This table gathers calculated values of the density of states near the Fermi level and work function for 9 films that contain titanium. All of them come from PBE calculations run in GPAW. Structural relaxation was carried out earlier with PBEsol, and the relaxed structures served as input for these calculations.

| crystal | crystal structure | film | DOS within 0.2 eV of the Fermi level (states/eV per atom) | work function (eV) |
|---|---|---|---|---|
| Ti2Al7Pt6(10-10) | – | 11 Å, Ti at the surface | 0.558 | 4.066 |
| Hf3Ti2Ta4(100) | – | 7 Å, Ta at the surface | 1.519 | 4.468 |
| TiZn3(111) | Cu3Au type | 6.7 Å | 0.900 | 3.944 |
| HfTiSi3Ge(100) | C2 | 6.5 Å | 0.554 | 4.105 |
| Ti3Sn(001) | Cmcm | 4.7 Å | 1.907 | 4.225 |
| TiNiGe2(100) | Pmn2_1 | 3.9 Å | 0.613 | 4.427 |
| Ti2AlPt2Si3(010) | – | 11 Å, Al at the surface | 0.737 | 4.065 |
| TiMoSi2(100) | Pmn2_1 | 7.9 Å | 0.710 | 4.273 |
| TiSnSe(11-20) | P3m1 | 8.4 Å | 0.836 | 4.347 |

The density of states near the Fermi level gives little indication of the work function here, since the two do not follow each other in any clear way. The largest work function in this set belongs to Hf3Ti2Ta4(100) (4.468 eV), and the smallest work function belongs to TiZn3(111) (3.944 eV).